# A table of effective electron mass and minimum direct gap for crystals of two elements

We calculated the effective electron mass and minimum direct gap for 11 crystals of two elements, using TASK in GPAW, and collected the results in the table that follows. All crystal structures had been relaxed with PBEsol before these calculations were run. The mean atomic mass is just the formula worked out, not something the calculations produce.

```
crystal    structure  mean atomic mass (u)  electron mass (mₑ)  minimum direct gap (eV)
PbS        rock salt                   120               0.206                      1.3
CsF        rock salt                    76               0.590                      8.0
CdS         wurtzite                    72               0.216                      2.7
RbF        rock salt                    52               0.506                      9.4
GaN      zinc blende                    42               0.193                      2.9
Ga2O3           C2/m                    37               0.287                      4.0
GeO2          P3_221                    35               0.485                      5.3
KF         rock salt                    29               0.565                     10.1
AlP      zinc blende                    29               0.313                      4.8
NaF        rock salt                    21               0.621                     10.4
LiF        rock salt                    13               0.895                     12.9
```

If you run down the column, LiF has the largest effective electron mass at 0.895 mₑ, and GaN has the smallest at 0.193 mₑ. The effective electron mass and the minimum direct gap go the same way on the whole, in that the larger the one, the larger the other, as a rule rather than without fail. Compare PbS with GaN. The effective electron mass is larger for PbS (0.206 mₑ against 0.193 mₑ), but the minimum direct gap of PbS is smaller (1.3 eV against 2.9 eV). For LiF 0.895 mₑ, NaF 0.621 mₑ, KF 0.565 mₑ, RbF 0.506 mₑ, CsF 0.590 mₑ, where one element moves down a group and nothing else changes, the effective electron mass is not monotonic. The mean effective electron mass is 0.635 mₑ for the 5 crystals that contain fluorine and 0.283 mₑ for all the rest.